Results for crystals that contain hydrogen: bulk modulus, elastic constant C13, Poisson's ratio and transverse speed of sound

The table below lists the bulk modulus, elastic constant C13, Poisson's ratio and transverse speed of sound of 9 crystals that contain hydrogen. All values were calculated with SevenNet-0 in SevenNet 0.13.0.

```
crystal	bulk modulus (GPa)	C13 (GPa)	Poisson's ratio	transverse speed of sound (km/s)
K2MgH4 (I4/mmm)	29.1	18.8	0.2349	3.442
K2CdH4 (I4/mmm)	21.1	16.3	0.2503	2.121
NdHS (P4/nmm)	90.1	67.4	0.2986	2.723
LaHS (P4/nmm)	81.7	61.4	0.3117	2.604
BaAlGaH2O3 (P-62c)	77.0	47.2	0.3187	2.683
CsKPbH6O6 (R3)	24.2	21.9	0.3598	1.330
CsKHfH6O6 (R3)	29.2	29.3	0.3691	1.430
ThCu2H2 (P6/mmm)	125.9	106.3	0.3803	1.839
AgHF2 (R-3m)	36.1	36.3	0.4530	0.912
```

Crystals with a higher elastic constant C13 generally have a higher bulk modulus as well, although the relation is not strict. A counterexample is provided by CsKPbH6O6 and K2MgH4. With an elastic constant C13 of 21.9 GPa, CsKPbH6O6 exceeds the 18.8 GPa of K2MgH4 in this respect, yet its bulk modulus is lower: 24.2 GPa, as opposed to 29.1 GPa for K2MgH4. Among the crystals in the table, 4 contain potassium. Their mean elastic constant C13 is 21.6 GPa, compared with 63.7 GPa for the remainder. The highest elastic constant C13 in the table belongs to ThCu2H2, with 106.3 GPa. The lowest elastic constant C13 is that of K2CdH4, with 16.3 GPa. These calculations make no statement about whether the crystals can all be obtained, and certain of them are known only as computed structures.